## Calculated bulk modulus and elastic constant C44 of crystals that contain cadmium

For 10 crystals that contain cadmium, the bulk modulus and elastic constant C44 given below were calculated at the MACE-MPA-0+D3(BJ) level using MACE 0.3.16.

| crystal | bulk modulus (GPa) | C44 (GPa) |
|---|---|---|
| InTl3CdAs4Se (R3m) | 51.08 | 9.9 |
| ZnAl4CdO8 (F-43m) | 187.92 | 113.7 |
| Cd2SiSnO6 (R3) | 146.99 | 26.8 |
| Ce2CdSnO6 (R3) | 81.00 | 36.6 |
| Zn3Cd2HgTe6 (P3m1) | 45.77 | 11.7 |
| CdO (zinc blende) | 94.47 | 26.5 |
| CdTe2 (Pa-3) | 42.00 | 12.8 |
| Al2CdSnO6 (P-3m1) | 119.55 | 65.5 |
| HfZnCdGeO6 (R3) | 187.35 | 85.0 |
| MgTiCdSnO6 (R3) | 158.94 | 51.1 |

Among the crystals listed, ZnAl4CdO8 has the highest bulk modulus (187.92 GPa) and CdTe2 the lowest (42.00 GPa). A higher elastic constant C44 is, for the most part, accompanied by a higher bulk modulus. The tendency does not hold for CdTe2 compared with InTl3CdAs4Se. Although the elastic constant C44 of CdTe2 is higher, 12.8 GPa as opposed to 9.9 GPa, its bulk modulus of 42.00 GPa is lower than the 51.08 GPa of InTl3CdAs4Se.